For 7 point defects in crystals that contain potassium, the gap between filled and empty levels and maximum atomic spin moment were calculated with PBE. The calculations were run in CP2K, and the results are collected in the table below. Before these calculations, all structures were relaxed with r2SCAN.

| crystal | crystal structure | defect | gap between filled and empty levels (eV) | max. spin moment of an atom (μB) |
|---|---|---|---|---|
| K2MnS2 | Ibam | 12.5% As | 0.000 | 4.633 |
| KNaCl2 | P4/mmm | Se-doped, cell of 32 atoms | 0.433 | 0.926 |
| KAuS | Cmcm | Bi-doped, cell of 24 atoms | 0.266 | 0.895 |
| KNaSe | half-Heusler | As-doped, cell of 24 atoms | 0.000 | 0.887 |
| KSn2Cl5 | I4/mcm | 12.5% In | 0.378 | 0.625 |
| KNbO3 | Amm2 | Nb vacancy, cell of 29 atoms | 1.104 | 0.340 |
| KClO3 | P2_1/m | Se-doped, cell of 40 atoms | 0.948 | 0.251 |

A larger gap between filled and empty levels usually goes together with a smaller maximum atomic spin moment in this table. Se-doped KNaCl2 and As-doped KNaSe run against this tendency. Se-doped KNaCl2 has the larger gap between filled and empty levels (0.433 eV against 0.000 eV), yet its maximum atomic spin moment is larger (0.926 μB against 0.887 μB).